**Computed transverse speed of sound and mean nearest-neighbour distance of crystals that contain sulfur**

Collected below are the transverse speed of sound and mean nearest-neighbour distance of 8 crystals that contain sulfur, obtained from r2SCAN+D3(BJ)-ATM calculations carried out with the unnamed plane-wave code. Only the mean atomic mass is independent of the calculations. It is obtained from the formula of each crystal.

```
crystal               mean atomic mass (u)  transverse speed of sound (km/s)  mean nearest-neighbour distance (Å)
La3Te2S (I4/mmm)                    117.33                             2.188                                2.988
In2SeS (Pmn2_1)                      85.17                             1.890                                2.566
MgCdSeS (P3m1)                       61.94                             2.053                                2.522
Mg2SeS (P-4m2)                       39.91                             2.635                                2.482
Mg3ZnCd2Se3S3 (P31m)                 58.02                             2.200                                2.447
Mg3Zn2CdSe3S3 (P31m)                 54.10                             2.353                                2.414
MgZnSeS (P3m1)                       50.18                             2.505                                2.387
Zn2SeS (P-4m2)                       60.45                             2.610                                2.364
```

The table shows a general tendency for the transverse speed of sound to decrease with increasing mean atomic mass, even if individual crystals depart from it. The tendency is not without exceptions. Thus Zn2SeS has a higher mean atomic mass than Mg3Zn2CdSe3S3 (60.45 u against 54.10 u), yet its transverse speed of sound is higher: 2.610 km/s compared with 2.353 km/s. No crystal in the table exceeds Mg2SeS in transverse speed of sound (2.635 km/s), and none falls below In2SeS (1.890 km/s).